Crystals that contain scandium, elastic constant C12 and mean nearest-neighbour distance

The table below lists 7 crystals that contain scandium with their elastic constant C12 and mean nearest-neighbour distance. All values were calculated with PET-OMAD-S in UPET.

| crystal | structure | C12 (GPa) | mean nearest-neighbour distance (Å) |
|---|---|---|---|
| Sc2AlInN4 | P4/mmm | 81.9 | 2.1025 |
| ScAl2Ga4AsN8 | I-4m2 | 417.7 | 1.9423 |
| NaScPd2 | P4/mmm | 47.6 | 2.8142 |
| ScS | NiAs type | 49.4 | 2.5942 |
| ScSbSe3 | R3m | 24.0 | 2.6716 |
| Sc2GaN3 | P-3m1 | 125.6 | 2.1837 |
| Sc3GaInN5 | R3m | 130.0 | 2.2145 |

The mean nearest-neighbour distance is largest for NaScPd2 (2.8142 Å) and smallest for ScAl2Ga4AsN8 (1.9423 Å). The mean nearest-neighbour distance and the elastic constant C12 tend to move in opposite directions: where the mean nearest-neighbour distance is larger, the elastic constant C12 is usually lower. An exception: Sc3GaInN5 has a mean nearest-neighbour distance of 2.2145 Å and Sc2AlInN4 one of 2.1025 Å, so the mean nearest-neighbour distance of Sc3GaInN5 is larger. Even so, the elastic constant C12 of Sc3GaInN5 (130.0 GPa) is higher than that of Sc2AlInN4 (81.9 GPa).